# Crystals of space group P2/m: calculated formation energies

For 12 crystals of space group P2/m, we calculated the formation energies with PBE, using SIESTA 5.4.2, and the results are collected in the table below. The column for mean atomic mass is derived from each formula and does not depend on the calculations.

| crystal | mean atomic mass (u) | formation energy (eV/atom) |
|---|---|---|
| YSc2N3 | 36.81 | -2.0210 |
| BaSrCa2F8 | 38.09 | -4.1801 |
| TiTa2VO8 | 49.06 | -2.7733 |
| CoPtRu2Si8 | 56.74 | -0.3505 |
| Co2PtPbO4 | 73.02 | -0.8141 |
| MgGaTe2I | 95.23 | -0.4659 |
| Nb12AlAgPt2 | 102.49 | -0.2150 |
| MgInTe2I | 104.25 | -0.5264 |
| Ni2PdPt | 104.72 | 0.0018 |
| TiVW2 | 116.62 | -0.0340 |
| AgAu3Sn4 | 146.70 | -0.0610 |
| AgAu2Pt | 174.22 | -0.0019 |

The highest formation energy in the table belongs to Ni2PdPt (0.0018 eV/atom), and the lowest belongs to BaSrCa2F8 (-4.1801 eV/atom). There is a broad tendency for the formation energy to be higher in crystals whose mean atomic mass is higher. Compare MgInTe2I with CoPtRu2Si8. The mean atomic mass is higher for MgInTe2I (104.25 u against 56.74 u), but the formation energy of MgInTe2I is lower (-0.5264 eV/atom against -0.3505 eV/atom). AgAu3Sn4 and Ni2PdPt likewise do not follow the pattern: with a mean atomic mass of 146.70 u, AgAu3Sn4 lies above Ni2PdPt at 104.72 u, but the formation energy of AgAu3Sn4, -0.0610 eV/atom, is lower than the 0.0018 eV/atom found for Ni2PdPt.